A table of change in volume per atom and distance to the site's neighbours for germanium-doped crystals

Below are 9 germanium-doped crystals with their change in volume per atom and distance to the site's neighbours, calculated with PET-OMat-S using UPET 0.3.1.

| crystal | crystal structure | defect | change in volume (%) | mean distance to neighbours (Å) |
|---|---|---|---|---|
| LiBi | P4/mmm | Ge-doped, cell of 32 atoms | −2.135 | 3.146 |
| AlIn2SbAs2 | P3m1 | Ge-doped, cell of 24 atoms | −2.112 | 2.634 |
| Al3GaAs2P2 | Cm | Ge-doped, cell of 32 atoms | 0.102 | 2.423 |
| AlGaAsP | P3m1 | Ge-doped, cell of 36 atoms | 0.406 | 2.423 |
| GaP | wurtzite | Ge-doped, cell of 36 atoms | 0.913 | 2.408 |
| NiSi2 | fluorite | Ge-doped, cell of 24 atoms | 1.128 | 2.402 |
| AlGaPN | P3m1 | Ge-doped, cell of 32 atoms | 0.857 | 2.016 |
| GaAlN2 | P3m1 | Ge-doped, cell of 36 atoms | 0.259 | 1.912 |
| BAsO4 | I-4 | Ge-doped, cell of 30 atoms | 1.198 | 1.767 |

The largest change in volume per atom belongs to Ge-doped BAsO4 (1.198 %), the smallest change in volume per atom to Ge-doped LiBi (−2.135 %). As a rule, a larger change in volume per atom comes with a smaller distance to the site's neighbours here, with some exceptions. Ge-doped GaP and Ge-doped GaAlN2 run the other way. The change in volume per atom of Ge-doped GaP, at 0.913 %, is larger than the 0.259 % of Ge-doped GaAlN2, yet the distance to the site's neighbours of Ge-doped GaP is larger, at 2.408 Å against 1.912 Å.